Shown below are 8 gold-doped crystals with their gap between filled and empty levels and maximum atomic spin moment. All values were calculated with HSE06@PBE using GPAW. The geometries come from an earlier relaxation with PBE.

```
crystal,crystal structure,defect,gap between filled and empty levels (eV),max. spin moment of an atom (μB)
ZnBeO2,I-42d,"Au-doped, cell of 32 atoms",1.23,0.3
Zn2SiO4,I-42d,"Au-doped, cell of 28 atoms",1.66,0.4
HgSO4,–,"Au-doped, sheet, cell of 24 atoms",1.93,0.4
BeBr2,P3_121,"Au-doped, cell of 27 atoms",0.92,0.3
MgZnH4O4,–,"Au-doped, sheet, cell of 40 atoms",2.31,0.5
Mg2SnS4,Pnma,"Au-doped, cell of 28 atoms",0.81,0.3
MgF2,rutile,"Au-doped, +1.5% biaxial strain in the (001) plane, cell of 24 atoms",2.58,0.7
MgSn2O3,P2_1/m,"Au-doped, cell of 24 atoms",1.55,0.5
```

There is a tendency for a larger maximum atomic spin moment to go with a larger gap between filled and empty levels. The trend does not hold everywhere. Compared with Au-doped HgSO4, Au-doped MgSn2O3 has a larger maximum atomic spin moment (0.5 μB against 0.4 μB), but its gap between filled and empty levels is smaller (1.55 eV against 1.93 eV). Among these crystals, the gap between filled and empty levels is largest for Au-doped MgF2 and smallest for Au-doped Mg2SnS4, at 2.58 eV and 0.81 eV respectively.